Computed band gap and maximum atomic spin moment for crystals that contain hydrogen

For 8 crystals that contain hydrogen, we calculated the band gap and maximum atomic spin moment with rev-vdW-DF2, using VASP. The results are collected in the table below.

| crystal | structure | band gap (eV) | max. spin moment of an atom (μB) |
|---|---|---|---|
| MgFeSn2H6 | Amm2 | 0.00 | 1.4 |
| LiFeH4 | Cmmm | 0.00 | 1.8 |
| FeAgH4 | Cmmm | 0.00 | 1.8 |
| CoH2O2 | P-3m1 | 0.00 | 2.6 |
| NiH2O2 | P3m1 | 0.58 | 1.5 |
| NiH2O2 | C2/m | 0.86 | 1.6 |
| NiH12N6O4 | C2/m | 0.92 | 1.4 |
| MnH4Cl2O2 | C2/m | 1.53 | 4.5 |

Averaged over the 3 crystals that contain iron, the band gap is 0.00 eV. For the remaining crystals it is 0.78 eV. Comparing the maximum atomic spin moment with the band gap, no clear trend emerges across these crystals. Not all of these crystals are necessarily accessible in practice, since calculations of this kind cannot show whether they can be made, and some exist only on paper.